7 crystals of space group C2/m are listed below with their lattice parameter c, transverse speed of sound and bulk modulus. All values were calculated with PBEsol in SIESTA 5.4.2.

```
crystal     c (Å)  transverse speed of sound (km/s)  bulk modulus (GPa)
NaCu3S2      8.00                             2.129                  55
Mg3ZnSe4     6.67                             3.060                  68
HfTiSn2S8    7.01                             2.434                  42
Ca2LaTaO6    5.80                             2.821                 141
Sc2AlInN4    5.49                             4.894                 204
HfZn3AlGa2   5.66                             2.657                  85
TiO2         6.55                             4.088                 193
```

A higher transverse speed of sound mostly goes with a higher bulk modulus in this table. Mg3ZnSe4 runs against this: its transverse speed of sound is higher than that of Ca2LaTaO6 (3.060 km/s against 2.821 km/s), yet its bulk modulus is lower (68 GPa against 141 GPa). HfTiSn2S8 sits at the bottom in bulk modulus with 42 GPa. Sc2AlInN4 sits at the top with 204 GPa.